This table collects 9 crystals that contain titanium together with their mean nearest-neighbour distance and formation energy. The values come from calculations with PBE+D3(BJ), run in the unnamed code. Unlike the other columns, the mean atomic mass is not calculated from the crystal structure but from the formula alone.

| crystal | structure | mean nearest-neighbour distance (Å) | mean atomic mass (u) | formation energy (eV/atom) |
|---|---|---|---|---|
| TiCrI6 | R3 | 2.740 | 108 | -0.928 |
| Ti2TeSe2S | P3m1 | 2.547 | 69 | -0.970 |
| Ti3W2MoSe12 | P-62m | 2.541 | 86 | -0.785 |
| TiW3Te4S4 | Pm | 2.518 | 103 | -0.531 |
| TiNb2SnS8 | P3m1 | 2.480 | 51 | -1.031 |
| Ti2Br3Cl3 | R3 | 2.475 | 55 | -1.568 |
| Ti4Se3S5 | P3m1 | 2.470 | 49 | -1.169 |
| TiCl4 | P2/c | 2.256 | 38 | -1.676 |
| MgTiP2S6 | C2 | 2.158 | 33 | -0.808 |

There is a tendency here: a higher mean atomic mass usually goes along with a larger mean nearest-neighbour distance. TiW3Te4S4 and Ti2TeSe2S go against this. With 103 u, TiW3Te4S4 has the higher mean atomic mass (for Ti2TeSe2S it is 69 u), but the mean nearest-neighbour distance of TiW3Te4S4, 2.518 Å, is smaller than that of Ti2TeSe2S, 2.547 Å. The mean nearest-neighbour distance runs from 2.158 Å for MgTiP2S6 up to 2.740 Å for TiCrI6.